Calculated density and lattice parameter a for crystals of the CsCl type

Here are 6 crystals of the CsCl type with their density and lattice parameter a. The values come from PBEsol+D3(BJ) calculations run in GPAW.

```
crystal,density (g/cm³),a (Å)
TiAl,4.1,3.11
TiPd,8.6,3.09
MnRh,10.0,2.97
AlAu,12.0,3.14
AlPt,13.2,3.03
TaRu,15.5,3.12
```

AlAu has the largest lattice parameter a in the table at 3.14 Å, and MnRh the smallest at 2.97 Å. I don't see any clear relation between density and lattice parameter a in this table.